## Calculated formation energy and net spin moment per atom for crystals that contain selenium

For 17 crystals that contain selenium the formation energy and net spin moment per atom were computed with PBE, using VASP 6.6.1, and the results are listed below.

```
crystal	formation energy (eV/atom)	net moment per atom (μB)
CaFe2Se4 (I4_1/amd)	-0.478	0.00
Zr2FeSe2S2 (Cm)	-1.209	0.29
MgMn2Se3 (Cmcm)	-0.708	0.00
CrCuSe2 (R-3m)	-0.248	0.76
FeAuSeO (P4/nmm)	-0.268	0.00
NiH2SeO5 (C2/c)	-0.799	0.22
Mg2Mn2Te3Se (P3m1)	-0.511	1.24
HfTi2VSe8 (Pmmm)	-0.890	0.09
TaCrSe4 (Cmmm)	-0.490	0.47
CrSe (NiAs type)	-0.294	1.90
MnHgSe2 (R3m)	-0.291	1.25
Co2SeI2O (P4mm)	-0.276	0.30
Fe2SeS (C222)	-0.196	0.00
Mn2Cd4Te3Se3 (Pm)	-0.424	0.83
Cd4Ni2Te3Se3 (Pm)	-0.286	0.21
MnCdSe2 (P-3m1)	-0.405	1.25
ZnCr2Se4 (spinel)	-0.591	0.86
```

Averaged over the 4 entries that contain iron, the net spin moment per atom is 0.07 μB, compared with 0.72 μB for the remaining ones. Comparing the net spin moment per atom with the formation energy across the table, no obvious trend shows up.